This page collects the calculated maximum atomic spin moment and degree of spin polarisation near the Fermi level of 21 crystals that contain chromium, obtained with SCAN in VASP 6.6.1. The geometries used here were relaxed with PBEsol beforehand.

| crystal | max. spin moment of an atom (μB) | degree of spin polarisation (%) |
|---|---|---|
| CrO2 (P4_2/mnm) | 2.2 | 100.0 |
| CrWN2 (P-6m2) | 1.7 | 81.7 |
| BaYCrCuO5 (P4mm) | 2.6 | 66.7 |
| Cr3CN2 (Immm) | 2.5 | 62.9 |
| MgCrO2 (P4/mmm) | 2.8 | 59.6 |
| CrSb (NiAs type) | 3.2 | 54.6 |
| CrFeAsP (P3m1) | 2.8 | 54.5 |
| CrWN2 (P3m1) | 2.0 | 49.3 |
| TiCrCN (R3m) | 2.4 | 47.0 |
| Cr3WSb4 (P2/m) | 3.3 | 36.8 |
| CrCoAs2 (Pmc2_1) | 2.5 | 35.0 |
| Ti2CrC2N (I4mm) | 2.2 | 32.8 |
| CrSb2 (Pnnm) | 3.1 | 31.3 |
| ScCrGa2 (P4/mmm) | 2.8 | 29.2 |
| HfCr2CN2 (I4/mmm) | 2.7 | 24.3 |
| CrWSe6 (P4/mmm) | 2.6 | 12.8 |
| HfTiCrN3 (P3m1) | 2.3 | 11.7 |
| CrPtTe4 (P-3m1) | 3.2 | 6.3 |
| CrCdSi (C2) | 1.8 | 5.9 |
| ZrTi2CrN4 (P2/m) | 0.5 | 3.6 |
| CrSiPb (C2) | 3.1 | 1.2 |

Cr3WSb4 has the largest maximum atomic spin moment in the table, 3.3 μB, and ZrTi2CrN4 the smallest maximum atomic spin moment, 0.5 μB. The maximum atomic spin moment says little about the degree of spin polarisation near the Fermi level in this set of crystals. The maximum atomic spin moment averages 3.2 μB among the 3 crystals that contain antimony and 2.4 μB among the rest.